Here we look at 13 crystals of space group R32 that contain oxygen. Their density of states near the Fermi level and lattice parameter c were calculated in VASP with PBE, and the table below shows the results.

| crystal | DOS within 0.2 eV of the Fermi level (states/eV per atom) | c (Å) |
|---|---|---|
| CaLaSn2O6 | 0.117 | 14.2708 |
| LaNi2BO6 | 0.623 | 14.7925 |
| SrSc2NbO6 | 0.477 | 14.0139 |
| HfTi2PbO6 | 0.451 | 13.2135 |
| BaHfTi2O6 | 0.368 | 13.6251 |
| SrNbAl2O6 | 0.502 | 13.0311 |
| CaSc2NbO6 | 0.428 | 13.8250 |
| LaTi2BiO6 | 0.450 | 13.1997 |
| LaYFe2O6 | 0.590 | 13.0606 |
| LiCuOs2O6 | 0.679 | 13.4313 |
| Al2SnPbO6 | 0.067 | 13.3438 |
| LiVC2O6 | 0.468 | 16.1723 |
| BaLaSn2O6 | 0.107 | 14.5623 |

A plot of the density of states near the Fermi level against the lattice parameter c would show the points scattered without a clear trend.